This table gives the surface energy and mean nearest-neighbour distance of 18 films that contain aluminium. Every value was computed with PET-OMat-S using UPET.

<table>
<tr><th>crystal</th><th>crystal structure</th><th>film</th><th>surface energy (J/m²)</th><th>mean nearest-neighbour distance (Å)</th></tr>
<tr><td>Al4GaSb5(100)</td><td>Imm2</td><td>6.5 Å</td><td>0.5</td><td>2.6856</td></tr>
<tr><td>AlInAs2(100)</td><td>Pmn2_1</td><td>8.3 Å</td><td>0.5</td><td>2.5132</td></tr>
<tr><td>Al5As4P(11-20)</td><td>R3m</td><td>4.0 Å</td><td>0.6</td><td>2.3874</td></tr>
<tr><td>AlAs(10-10)</td><td>wurtzite</td><td>10.3 Å</td><td>0.6</td><td>2.4421</td></tr>
<tr><td>GaAlP2(11-20)</td><td>P3m1</td><td>5.7 Å</td><td>0.8</td><td>2.3472</td></tr>
<tr><td>Al4InP5(11-20)</td><td>R3m</td><td>7.8 Å</td><td>0.8</td><td>2.3663</td></tr>
<tr><td>ScAlGaN3(110)</td><td>I4mm</td><td>4.3 Å</td><td>0.9</td><td>2.0398</td></tr>
<tr><td>AlP(110)</td><td>zinc blende</td><td>7.8 Å</td><td>0.9</td><td>2.3453</td></tr>
<tr><td>Al2GaAsN2(100)</td><td>I-4m2</td><td>5.1 Å</td><td>1.0</td><td>1.9821</td></tr>
<tr><td>AlNiPtAs(100)</td><td>Pmn2_1</td><td>5.6 Å</td><td>1.1</td><td>2.4026</td></tr>
<tr><td>AlCu(110)</td><td>P4/mmm</td><td>11.8 Å</td><td>1.2</td><td>2.5936</td></tr>
<tr><td>AlCuAg(010)</td><td>Imm2</td><td>6.3 Å</td><td>1.2</td><td>2.5564</td></tr>
<tr><td>Al2Ru(110)</td><td>antifluorite</td><td>4.1 Å</td><td>1.3</td><td>2.4619</td></tr>
<tr><td>Al9Ir2(001)</td><td>P2_1/c</td><td>8.7 Å</td><td>1.5</td><td>2.4999</td></tr>
<tr><td>Al5Fe3(110)</td><td>P4/mmm</td><td>4.1 Å</td><td>1.6</td><td>2.5023</td></tr>
<tr><td>Al3Ni2Ru(100)</td><td>Cmmm</td><td>8.1 Å</td><td>1.8</td><td>2.4852</td></tr>
<tr><td>Al5W(10-10)</td><td>P6_322</td><td>8.4 Å</td><td>2.0</td><td>2.6774</td></tr>
<tr><td>Al2CoRu(110)</td><td>P4/mmm</td><td>4.1 Å</td><td>2.1</td><td>2.4656</td></tr>
</table>

In this set, knowing the surface energy of a crystal says little about its mean nearest-neighbour distance. Mean surface energy: 1.7 J/m² for the 3 crystals that contain ruthenium, 1.0 J/m² for the others.